Calculations with PET-OMAD-S in UPET 0.3.1 give the mean nearest-neighbour distance and density for the 11 crystals of four elements in the table below. Note the difference in origin: the mean atomic mass follows from the formula, while the other values were calculated.

```
crystal     structure  mean nearest-neighbour distance (Å)  mean atomic mass (u)  density (g/cm³)
Ge6Te3Se2S       C2/m                               2.7843                  84.0            6.032
ZrHfRu2Sb2        R3m                               2.7007                 119.2            9.722
SrZn2SbP         P3m1                               2.6277                  74.2            5.356
TaNb3As2P2         Cm                               2.5344                  83.9            8.521
SrHfMo2P6        Pma2                               2.4767                  64.4            6.217
Mg3ZnSe2S2         Cm                               2.4247                  45.0            3.199
Y2AlIn2N5        R-3m                               2.2950                  50.4            6.770
TaNb3V2C6        C2/m                               2.1253                  52.8            8.502
Ta3Nb2VN6         P-6                               2.0611                  72.0           10.945
ZrSi5Ge3C3         Pm                               2.0543                  40.5            4.387
HfSiGe2O8        Cmm2                               1.8525                  40.0            6.799
```

Of all the crystals in the table, Ge6Te3Se2S has the largest mean nearest-neighbour distance, 2.7843 Å, and HfSiGe2O8 the smallest, 1.8525 Å. As a rule of thumb, a larger mean nearest-neighbour distance goes with a higher mean atomic mass in this table, with some exceptions. Mg3ZnSe2S2 and Ta3Nb2VN6 go against the tendency. Although the mean nearest-neighbour distance of Mg3ZnSe2S2 is larger (2.4247 Å versus 2.0611 Å), its mean atomic mass is lower than that of Ta3Nb2VN6 (45.0 u versus 72.0 u).